Crystals of space group C2/m that contain oxygen: band gap and maximum zone-centre phonon frequency without LO shift

The following table gives band gap and maximum zone-centre phonon frequency without LO shift for 19 crystals of space group C2/m that contain oxygen. The values were obtained from PBEsol calculations performed with the unnamed plane-wave code.

\begin{tabular}{lrr}
\hline
crystal & band gap (eV) & max. phonon at Γ, no LO shift (cm⁻¹) \\
\hline
LiGaCo2O4 & 0.00 & 543.4 \\
Ba3IrO6 & 0.00 & 709.3 \\
InCu7O4 & 0.27 & 655.2 \\
ScIn2Cu3O6 & 1.10 & 665.1 \\
SrW2O6 & 1.29 & 763.3 \\
Ti3Pb2O8 & 1.55 & 661.5 \\
Nb4Ag2O11 & 1.59 & 951.9 \\
Ba2Cu2O3 & 1.78 & 769.1 \\
ZrHfGe2O8 & 2.06 & 733.2 \\
Y2ScAu3O6 & 2.28 & 661.3 \\
V2CdO6 & 2.54 & 973.3 \\
TiO2 & 2.81 & 835.7 \\
ThTi2O6 & 2.99 & 750.9 \\
YNbO4 & 3.37 & 835.6 \\
KNbO3 & 3.51 & 732.6 \\
NbInO4 & 3.56 & 881.7 \\
Sc2Ge2O7 & 4.31 & 993.1 \\
ZrSiO4 & 4.36 & 1031.7 \\
Sc2Si2O7 & 4.43 & 1129.3 \\
\hline
\end{tabular}

The 3 crystals that contain copper have a mean band gap of 1.05 eV, compared with 2.54 eV for the rest. In general, the maximum zone-centre phonon frequency without LO shift is higher where the band gap is larger, although the trend is not strict. KNbO3 and Nb4Ag2O11 run against this tendency. The band gap of KNbO3 is larger (3.51 eV against 1.59 eV), yet its maximum zone-centre phonon frequency without LO shift is lower (732.6 cm⁻¹ against 951.9 cm⁻¹). These results do not indicate whether each crystal can actually be prepared. Some of the crystals exist only in calculations.